## Results for films that contain arsenic: ionisation energy, electron affinity and band gap

Each row is one of 8 films that contain arsenic. The columns hold the ionisation energy, electron affinity and band gap. We calculated them in VASP 6.6.1 with HSE06+D3(BJ). Before these calculations, the structures had been relaxed with PBE.

```json
[
  {"crystal": "GaIn2Sb2As(100)", "crystal structure": "Imm2", "film": "8.9 Å", "ionisation energy (eV)": 4.988, "electron affinity (eV)": 3.628, "band gap (eV)": 1.361},
  {"crystal": "AlAs(110)", "crystal structure": "zinc blende", "film": "10.1 Å", "ionisation energy (eV)": 5.806, "electron affinity (eV)": 4.351, "band gap (eV)": 1.455},
  {"crystal": "InAs(110)", "crystal structure": "zinc blende", "film": "10.9 Å", "ionisation energy (eV)": 5.244, "electron affinity (eV)": 4.066, "band gap (eV)": 1.178},
  {"crystal": "Al2AsP(11-20)", "crystal structure": "R3m", "film": "7.9 Å", "ionisation energy (eV)": 6.007, "electron affinity (eV)": 4.044, "band gap (eV)": 1.963},
  {"crystal": "Al3SbAsP(11-20)", "crystal structure": "P3m1", "film": "8.2 Å", "ionisation energy (eV)": 5.572, "electron affinity (eV)": 4.020, "band gap (eV)": 1.552},
  {"crystal": "Ga3SbAs2(010)", "crystal structure": "Imm2", "film": "12.5 Å", "ionisation energy (eV)": 4.965, "electron affinity (eV)": 3.730, "band gap (eV)": 1.235},
  {"crystal": "Al2GaAsP2(11-20)", "crystal structure": "P3m1", "film": "7.9 Å", "ionisation energy (eV)": 5.921, "electron affinity (eV)": 3.983, "band gap (eV)": 1.938},
  {"crystal": "Al4AsP3(11-20)", "crystal structure": "R3m", "film": "9.8 Å", "ionisation energy (eV)": 6.043, "electron affinity (eV)": 4.426, "band gap (eV)": 1.616}
]
```

Crystals with a higher ionisation energy tend to have a larger electron affinity as well. Al2GaAsP2(11-20) and InAs(110) break the pattern. Al2GaAsP2(11-20) has the higher ionisation energy, at 5.921 eV against 5.244 eV. Its electron affinity, 3.983 eV, is smaller than the 4.066 eV of InAs(110). Compare Al2AsP(11-20) with AlAs(110) as well. For Al2AsP(11-20), the ionisation energy is higher: 6.007 eV against 5.806 eV. The electron affinity of Al2AsP(11-20) is smaller all the same, with 4.044 eV against 4.351 eV. Al4AsP3(11-20) has the largest electron affinity in the table, at 4.426 eV. GaIn2Sb2As(100) has the smallest electron affinity, at 3.628 eV. Among the crystals that contain gallium, 3 in all, the mean electron affinity is 3.780 eV. Among the others it is 4.181 eV.